### Calculated volume per atom and band gap of crystals that contain tellurium

For 16 crystals that contain tellurium, the volume per atom and band gap were calculated with PBE using VASP 6.6.1, and the values are given below.

| crystal | structure | volume per atom (Å³) | band gap (eV) |
|---|---|---|---|
| Mg2TeS | P-6m2 | 22.253 | 1.0 |
| Cd6SnTe6Se | Cm | 29.189 | 0.0 |
| Cd3SnTe4 | Imma | 29.595 | 0.0 |
| Cu4Te2SeS | P3m1 | 22.105 | 0.0 |
| MgSnTeSe | P4/mmm | 27.381 | 0.0 |
| Ga2TeS2 | I4/mmm | 20.172 | 0.0 |
| MgZn2CdTe4 | Pmm2 | 32.354 | 1.1 |
| GaInTeSe | Fmmm | 29.372 | 0.0 |
| AsTe | rock salt | 26.130 | 0.0 |
| CdCu2SnTe4 | I-42m | 31.199 | 0.0 |
| HgSnTeSe | Ima2 | 29.880 | 0.0 |
| CoBiTe | P2/m | 22.728 | 0.0 |
| Cu6TeSe5 | P3m1 | 21.108 | 0.0 |
| Hg6Te3SeS2 | P31m | 32.521 | 0.0 |
| GaInTe2 | P4/mmm | 28.700 | 0.0 |
| Zn6Hg4Te5Se4S | Pm | 28.926 | 0.0 |

No clear relation between the volume per atom and the band gap is seen in this table. For Hg6Te3SeS2 a volume per atom of 32.521 Å³ was obtained, the largest in the set, and for Ga2TeS2 one of 20.172 Å³, the smallest. The mean volume per atom is 30.584 Å³ for the 4 crystals that contain cadmium and 25.940 Å³ for all others.